The table lists the calculated lattice parameter a, formation energy and maximum zone-centre phonon frequency without LO shift of 6 crystals of the CdI2 type that contain copper, obtained at the PET-OMat-S level with UPET.

| crystal | a (Å) | formation energy (eV/atom) | max. phonon at Γ, no LO shift (cm⁻¹) |
|---|---|---|---|
| Cu2Ir | 2.65 | 0.06 | 239.23 |
| CoCu2 | 2.51 | 0.10 | 243.31 |
| Cu2Pt | 2.70 | −0.11 | 244.88 |
| Co2Cu | 2.50 | 0.08 | 284.31 |
| Al2Cu | 2.86 | −0.10 | 342.02 |
| LiCu2 | 2.57 | −0.02 | 410.49 |

No crystal in the table exceeded the formation energy of CoCu2, which came to 0.10 eV/atom, and none fell below the −0.11 eV/atom of Cu2Pt. Broadly, the crystals with the larger lattice parameters a were those with the lower formation energies. One exception was Cu2Ir compared with LiCu2. Its lattice parameter a was larger, at 2.65 Å versus 2.57 Å, but its formation energy, at 0.06 eV/atom, was higher than the −0.02 eV/atom of LiCu2.